## Calculated work function, density of states near the Fermi level, mean nearest-neighbour distance and surface energy of films with (100) faces that contain ruthenium

The following 12 films with (100) faces that contain ruthenium are shown with work function, density of states near the Fermi level, mean nearest-neighbour distance and surface energy. The calculations used PBEsol and were run in Quantum ESPRESSO.

| crystal | crystal structure | film | work function (eV) | DOS within 0.2 eV of the Fermi level (states/eV per atom) | mean nearest-neighbour distance (Å) | surface energy (J/m²) |
|---|---|---|---|---|---|---|
| IrRu3(100) | Imm2 | 6.8 Å | 4.638 | 1.306 | 2.5652 | 3.82 |
| Nb2RuWN3(100) | Imm2 | 4.2 Å | 3.622 | 0.708 | 2.0493 | 1.67 |
| TaNbRu2(100) | P2/m | 4.5 Å | 4.535 | 0.828 | 2.5608 | 2.37 |
| Rh5Ru(100) | C2/m | 11.3 Å | 5.069 | 1.251 | 2.6170 | 2.72 |
| TiRuO4(100) | Cmmm | 6.4 Å | 5.701 | 0.687 | 1.8733 | 0.93 |
| Ni3Ru(100) | Pmmn | 6.2 Å | 5.242 | 1.825 | 2.4554 | 2.38 |
| RuO2(100) | rutile | 11.2 Å | 5.668 | 0.590 | 1.9179 | 1.66 |
| YRu2Si2(100) | I4/mmm | 4.1 Å | 4.432 | 0.983 | 2.4516 | 2.44 |
| GaRu3(100) | I4/mmm | 7.4 Å | 4.904 | 1.424 | 2.5481 | 2.69 |
| Al6CuRu2(100) | C2/m | 16.7 Å | 3.982 | 0.324 | 2.5669 | 1.73 |
| CoRu3(100) | Imm2 | 8.0 Å | 4.583 | 1.410 | 2.4760 | 3.49 |
| NiRuSi4(100) | C2/m | 18.6 Å | 5.040 | 0.311 | 2.3199 | 1.42 |

The surface energy is highest for IrRu3(100) (3.82 J/m²) and lowest for TiRuO4(100) (0.93 J/m²). Most pairs of crystals follow one pattern. The one with the higher density of states near the Fermi level also has the higher surface energy.

This does not hold for Ni3Ru(100) and IrRu3(100). Ni3Ru(100) has the higher density of states near the Fermi level of the two, 1.825 states/eV per atom against 1.306 states/eV per atom. Its surface energy of 2.38 J/m² is lower than the 3.82 J/m² of IrRu3(100). TiRuO4(100) and Al6CuRu2(100) break the tendency too. TiRuO4(100) has the higher density of states near the Fermi level, 0.687 states/eV per atom against 0.324 states/eV per atom. Yet its surface energy is lower: 0.93 J/m² against 1.73 J/m².